## Crystals of three elements: calculated longitudinal speed of sound and Debye temperature

Listed below are 15 crystals of three elements together with their longitudinal speed of sound and Debye temperature. These values were obtained from calculations with LDA performed in VASP.

| crystal | structure | longitudinal speed of sound (km/s) | elastic Debye temperature (K) |
|---|---|---|---|
| Ca3Tl2Cd | P-3m1 | 3.329 | 210 |
| NiAg5Sn2 | Pmm2 | 4.034 | 235 |
| GeSnS2 | Cm | 4.459 | 311 |
| Y4As2S3 | P-6m2 | 5.042 | 309 |
| AlNi4Ge3 | Im-3m | 5.105 | 298 |
| HfMoSi2 | Pmm2 | 5.582 | 390 |
| CaZnO2 | P3m1 | 5.834 | 328 |
| VWSi2 | Pmmm | 6.154 | 456 |
| BaFeO3 | cubic perovskite | 6.879 | 583 |
| ScGa2N3 | P3m1 | 7.102 | 507 |
| AlInO3 | R3c | 7.309 | 636 |
| YScN2 | Pmmn | 8.549 | 737 |
| ScAlO3 | R-3 | 9.451 | 790 |
| TiV2B6 | R-3m | 11.379 | 1205 |
| Ti2VB6 | R-3m | 11.494 | 1213 |

In most cases, a higher Debye temperature was accompanied by a higher longitudinal speed of sound. An exception to this tendency was GeSnS2: its Debye temperature was higher than that of AlNi4Ge3 (311 K against 298 K), yet its longitudinal speed of sound was lower (4.459 km/s against 5.105 km/s). Separating the 3 crystals that contain vanadium from the others gave a mean Debye temperature of 958 K for the former and 444 K for the latter.